### Crystals that contain scandium: band gaps

None of the values in this table are measured. The band gaps of these 10 crystals that contain scandium come from PBE calculations carried out in CP2K. The crystal structures were relaxed beforehand with a different method, PBEsol. The mean atomic mass in the table is not a calculated result. It follows directly from the chemical formula. The band gaps given here come from PBE, which usually gives smaller values than measurements.

\begin{tabular}{lrr}
\hline
crystal & band gap (eV) & mean atomic mass (u) \\
\hline
CuScO2 (R-3m) & 2.1 & 35 \\
ScAlN2 (P4/mmm) & 0.7 & 25 \\
Y2Sc3N5 (R-3m) & 0.0 & 38 \\
Sc4Te3Se3 (Pm) & 0.0 & 80 \\
CaScGa8 (C2/m) & 0.0 & 64 \\
ScGaN2 (Cm) & 1.9 & 36 \\
Sc2AlBN4 (Pm) & 0.3 & 23 \\
YScO3 (R-3c) & 3.8 & 36 \\
ScPt (CsCl type) & 0.0 & 120 \\
ScTe (rock salt) & 0.0 & 86 \\
\hline
\end{tabular}

As a rule, the crystals with a larger band gap have a lower mean atomic mass, though the rule is not strict. The tendency does not hold everywhere. Take YScO3 and Sc2AlBN4: YScO3 has the larger band gap, 3.8 eV against 0.3 eV, but its mean atomic mass of 36 u is higher than the 23 u of Sc2AlBN4.